**Volume per atom and density of crystals that contain nitrogen**

Using SevenNet with SevenNet-l3i5, the volume per atom and density were calculated for 14 crystals that contain nitrogen. The table shows the results. The mean atomic mass follows from the chemical formula alone and did not need any calculation.

| crystal | structure | volume per atom (Å³) | mean atomic mass (u) | density (g/cm³) |
|---|---|---|---|---|
| Al2In4P3N3 | Cm | 18.666 | 54.02 | 4.81 |
| Na4MnSN2 | P4/mmm | 15.416 | 25.87 | 2.79 |
| LaZrNO2 | I2_12_12_1 | 14.526 | 55.23 | 6.31 |
| Sc2InN3 | C2/m | 12.081 | 41.13 | 5.65 |
| Hf5C2N3 | R-3m | 12.051 | 95.85 | 13.21 |
| ZrTiN2 | C2/m | 10.982 | 41.78 | 6.32 |
| Ta2Nb2CN3 | Cm | 10.975 | 75.22 | 11.38 |
| TaN | NiAs type | 10.929 | 97.48 | 14.81 |
| TaNO | P2_1/c | 10.911 | 70.32 | 10.70 |
| Ta3WN4 | Imm2 | 10.801 | 97.84 | 15.04 |
| Sc2AlGaN4 | I4/mmm | 10.518 | 30.33 | 4.79 |
| Ti4CN3 | Cmmm | 9.758 | 30.69 | 5.22 |
| GaB2PN2 | P3m1 | 9.397 | 25.06 | 4.43 |
| Al5InN6 | C2/m | 9.246 | 27.81 | 5.00 |

For the volume per atom, the extremes are Al2In4P3N3 at 18.666 Å³ and Al5InN6 at 9.246 Å³. The mean atomic mass and the volume per atom show no clear relation in this table.